## Maximum atomic spin moment and gap between filled and empty levels for a set of point defects in crystals that contain sulfur

The table below lists the calculated maximum atomic spin moment and gap between filled and empty levels of 13 point defects in crystals that contain sulfur, obtained with HSE06 in VASP 6.6.1. Before these calculations, all structures were relaxed with a different method, PBEsol.

| crystal | crystal structure | defect | max. spin moment of an atom (μB) | gap between filled and empty levels (eV) |
|---|---|---|---|---|
| PtS2 | – | 25% Al, sheet | 0.107 | 0.00 |
| SnS2 | Fd-3m | As-doped, cell of 24 atoms | 0.292 | 0.00 |
| Li3BS3 | Pnma | Be-doped, cell of 28 atoms | 0.192 | 0.03 |
| HfS2 | – | S vacancy, sheet, cell of 35 atoms | 0.000 | 0.16 |
| Mo2TeSeS2 | – | 25% Fe, sheet | 3.041 | 0.22 |
| Bi2S3 | – | 8.33% P, sheet | 0.198 | 0.27 |
| LiHS | Pmc2_1 | 25% Mn | 4.019 | 0.52 |
| CsMo3S3 | P6_3/m | Sb-doped, cell of 28 atoms | 0.271 | 0.58 |
| BaS | I4/mmm | 6.25% Sb, +1% biaxial strain in the (001) plane | 0.328 | 0.64 |
| K2MnS2 | Ibam | 25% Ba | 4.059 | 0.76 |
| Mg3Se2S | Imm2 | Cu-doped, cell of 30 atoms | 0.460 | 1.30 |
| MnS | R-3m | H interstitial, cell of 29 atoms | 4.388 | 2.02 |
| Zn2SeS | P-4m2 | 25% Mn | 4.428 | 2.48 |

As a rule, though not without exceptions, a larger gap between filled and empty levels goes together with a larger maximum atomic spin moment in this table. Compare Sb-doped CsMo3S3 with Mo2TeSeS2 with 25% Fe. With 0.58 eV against 0.22 eV, Sb-doped CsMo3S3 has the larger gap between filled and empty levels, and still its maximum atomic spin moment is smaller: 0.271 μB against 3.041 μB. The 3 crystals that contain selenium have a mean gap between filled and empty levels of 1.33 eV. The others average 0.50 eV.